I calculated the band gap and electron affinity of 10 films that contain tellurium with LDA, using SIESTA, and the table lists the results. Before these calculations I relaxed the crystal structures with a different method, PBEsol.

| crystal | crystal structure | film | band gap (eV) | electron affinity (eV) |
|---|---|---|---|---|
| MgZn2Te3(100) | – | 11 Å, Te at the surface | 2.1 | 3.4 |
| Zn4CdTe5(11-20) | R3m | 6.5 Å | 1.8 | 3.6 |
| Zn2TeS(11-20) | R3m | 6.1 Å | 1.8 | 3.9 |
| Zn4HgTe2Se3(11-20) | R3m | 6.2 Å | 1.7 | 3.9 |
| Zn3Hg2Te5(100) | I-4m2 | 8.8 Å | 1.2 | 3.9 |
| Al2TeC(11-20) | R3m | 7.2 Å | 0.8 | 3.9 |
| GeSnTeSe(11-20) | R3m | 4.2 Å | 0.8 | 4.0 |
| AuGe2SbTe5(11-20) | P3m1 | 4.2 Å | 0.4 | 4.2 |
| GaTlTe2(101) | I4/mcm | 5.3 Å | 0.7 | 4.3 |
| BeTe(110) | zinc blende | 6.0 Å | 1.1 | 4.6 |

The largest electron affinity in the table belongs to BeTe(110) (4.6 eV), the smallest to MgZn2Te3(100) (3.4 eV). Where one crystal has a larger electron affinity than another, its band gap is usually smaller. Compare BeTe(110) and AuGe2SbTe5(11-20). Although the electron affinity of BeTe(110) (4.6 eV) is larger than that of AuGe2SbTe5(11-20) (4.2 eV), the band gap of BeTe(110) (1.1 eV) is larger than that of AuGe2SbTe5(11-20) (0.4 eV).